### Crystals that contain niobium: density, formation energy and mean nearest-neighbour distance

CP2K was used to calculate the density, formation energy and mean nearest-neighbour distance of 10 crystals that contain niobium with PBE, and the results were entered in the table. Unlike the other columns, the mean atomic mass was derived from the formula rather than calculated. Slightly too low densities were expected, since PBE usually gives volumes slightly larger than measured ones.

| crystal | structure | mean atomic mass (u) | density (g/cm³) | formation energy (eV/atom) | mean nearest-neighbour distance (Å) |
|---|---|---|---|---|---|
| TiNb2MoS8 | Pm | 48.84 | 4.217 | -0.89 | 2.41 |
| Nb3S4 | P6_3/m | 58.14 | 4.923 | -1.15 | 2.49 |
| ZrTiNb2Si4 | Pmmn | 54.66 | 5.593 | -0.45 | 2.61 |
| NbSbTe8 | P422 | 123.55 | 5.733 | -0.05 | 2.96 |
| ZrNb3Si4 | Pmm2 | 60.29 | 6.070 | -0.38 | 2.63 |
| NbVN2 | Ama2 | 42.97 | 7.275 | -1.11 | 2.13 |
| Nb3C2N | P6_322 | 52.79 | 7.855 | -0.73 | 2.24 |
| NbWO4 | Pmn2_1 | 56.79 | 8.111 | -2.16 | 1.99 |
| TaNbP2 | Imm2 | 83.95 | 8.732 | -1.01 | 2.54 |
| TaNbCN | P-6 | 74.97 | 10.447 | -0.76 | 2.11 |

The formation energy ranged from -2.16 eV/atom for NbWO4 to -0.05 eV/atom for NbSbTe8. The crystals with the higher formation energy generally also had the larger mean nearest-neighbour distance. Not every crystal followed this tendency. TaNbCN, with a formation energy of -0.76 eV/atom, had a higher formation energy than Nb3S4 (-1.15 eV/atom), yet its mean nearest-neighbour distance of 2.11 Å was smaller than the 2.49 Å of Nb3S4.